The table below gives the formation energy and band gap of 7 crystals of space group I-42d, as calculated with optB88-vdW in SIESTA. Unlike the other columns, the mean atomic mass requires no calculation, being fixed by the formula.

```
crystal	formation energy (eV/atom)	mean atomic mass (u)	band gap (eV)
SiSnP2	0.011	52.19	0.0
ZnSiP2	-0.309	38.85	1.4
Ge2SnN4	-0.015	45.71	0.7
CdGeP2	-0.084	61.75	0.4
CuSiP2	-0.090	38.39	0.0
Al2GeSe	-0.488	51.39	1.3
GeSnP2	0.148	63.32	0.0
```

A tendency is apparent: the band gap is mostly smaller in those crystals where the formation energy is higher. The tendency does not hold for Ge2SnN4 and CuSiP2. With a formation energy of -0.015 eV/atom, Ge2SnN4 lies above CuSiP2 at -0.090 eV/atom, yet the band gap of Ge2SnN4 is larger, with 0.7 eV against 0.0 eV. Taking separately the 3 crystals that contain tin, one obtains a mean band gap of 0.2 eV. The remaining crystals give 0.8 eV.